Crystals of three elements: density and mean nearest-neighbour distance

The table lists the density and mean nearest-neighbour distance of 14 crystals of three elements, calculated with PET-OMAD-S in UPET 0.3.1. The calculations do not provide the mean atomic mass. It is obtained from the formula of each crystal.

```
crystal           structure  mean atomic mass (u)  density (g/cm³)  mean nearest-neighbour distance (Å)
Si7Ge4C3               Imm2                  37.4            3.934                                 2.13
CsK5S6                 Amm2                  43.4            2.327                                 2.65
YAl3O6                 C2/m                  26.6            3.874                                 1.84
Ga5In2P7                R3m                  56.8            4.367                                 2.38
AlInAs2               F-43m                  72.9            4.752                                 2.51
TaNbN2                  P-6                  75.5           11.098                                 2.08
V6SiAs                 Pm-3                  51.1            6.707                                 2.38
CuAu3Sn4               P2/m                 141.2           10.925                                 2.73
KMgCl3     cubic perovskite                  34.0            2.339                                 2.67
Al3Ga2Sb5               R3m                  82.9            4.766                                 2.65
InAuGe         half-Heusler                 128.1            9.749                                 2.77
Ga6InSb7                R3m                  99.0            5.596                                 2.66
LiMg2Ge               F-43m                  32.0            2.884                                 2.88
LaAl2B               P6_222                  50.9            4.653                                 2.42
```

- In most cases, the crystals with the higher mean atomic mass also have the higher density.
- A departure from this pattern appears for CsK5S6 and YAl3O6. The mean atomic mass is higher for CsK5S6 (43.4 u) than for YAl3O6 (26.6 u), yet the density is lower for CsK5S6 (2.327 g/cm³) than for YAl3O6 (3.874 g/cm³).
- CsK5S6 is less dense than YAl3O6 despite heavier atoms. Its volume per atom is 30.96 Å³, whereas that of YAl3O6 is 11.39 Å³. Density is the ratio of mean atomic mass to volume per atom. The larger volume of CsK5S6 therefore explains its lower density.
- Of all crystals listed, TaNbN2 has the highest density (11.098 g/cm³), while CsK5S6 has the lowest density (2.327 g/cm³).